This table contains 8 films that contain cerium and their surface energy, maximum atomic spin moment and work function, each calculated with PBEsol in GPAW 26.7.0.

```
crystal,crystal structure,film,surface energy (J/m²),max. spin moment of an atom (μB),work function (eV)
CeAuSb2(100),P4/nmm,8.8 Å,0.99,0.638,4.0
CeCuSb2(100),P4/nmm,8.7 Å,1.05,0.662,3.9
CeNi2Ge2(100),I4/mmm,6.1 Å,1.70,0.712,3.9
CeYAg2Se4(100),C2/m,12.3 Å,0.21,0.843,3.8
CeRuPO(100),P4/nmm,7.9 Å,1.75,0.392,3.8
CeFeSi(100),P4/nmm,8.0 Å,1.58,0.000,3.3
CeTe(001),rock salt,6.2 Å,0.51,0.916,3.3
Ce2O3(0001),P-3m1,11.9 Å,0.82,0.837,2.6
```

CeTe(001) shows the largest maximum atomic spin moment, 0.916 μB, while CeFeSi(100) shows the smallest maximum atomic spin moment, 0.000 μB. The surface energy is mostly lower where the maximum atomic spin moment is larger, though not in every case. The tendency does not hold for CeNi2Ge2(100) and CeAuSb2(100). Although CeNi2Ge2(100) has the larger maximum atomic spin moment, 0.712 μB compared with 0.638 μB, its surface energy of 1.70 J/m² is higher than the 0.99 J/m² of CeAuSb2(100).